**Surface energy and mean nearest-neighbour distance for films that contain copper**

Listed are 16 films that contain copper with their surface energy and mean nearest-neighbour distance, all computed at the PET-OMAD-S level in UPET.

\begin{tabular}{lrrrr}
\hline
crystal & crystal structure & film & surface energy (J/m²) & mean nearest-neighbour distance (Å) \\
\hline
InCuAg2(100) & I-4m2 & 6.1 Å & 1.1 & 2.755 \\
Al7Cu(11-20) & R-3m & 5.7 Å & 1.1 & 2.657 \\
CuAu(110) & P4/mmm & 6.2 Å & 1.4 & 2.644 \\
CuAu3Sn4(100) & C2/m & 10.8 Å & 1.0 & 2.641 \\
In4Cu(110) & Ccce & 11.0 Å & 0.6 & 2.637 \\
CuBi(11-20) & NiAs type & 6.5 Å & 0.7 & 2.630 \\
Ti2AlCu(110) & Pmmm & 4.7 Å & 1.7 & 2.586 \\
MgCuSn(110) & half-Heusler & 4.4 Å & 0.9 & 2.582 \\
CuAg(11-20) & R-3m & 9.6 Å & 1.4 & 2.580 \\
AlCu(110) & P4/mmm & 9.8 Å & 1.3 & 2.559 \\
AlCuTe2(110) & I-42d & 10.8 Å & 0.4 & 2.549 \\
CuIr2(101) & I4/mcm & 7.1 Å & 1.5 & 2.490 \\
Al2Cu(100) & I4/mcm & 6.1 Å & 1.4 & 2.477 \\
TiAlCu2(110) & P4mm & 4.1 Å & 1.7 & 2.470 \\
Al3Cu2Ag(110) & P2/m & 4.8 Å & 0.9 & 2.406 \\
CuAsS(100) & Pnma & 11.4 Å & 0.4 & 2.237 \\
\hline
\end{tabular}

No clear link between mean nearest-neighbour distance and surface energy appears here. For CuAu(110) the mean nearest-neighbour distance is 2.644 Å and the surface energy is 1.4 J/m². For CuBi(11-20) they are 2.630 Å and 0.7 J/m², so only the surface energy differs clearly.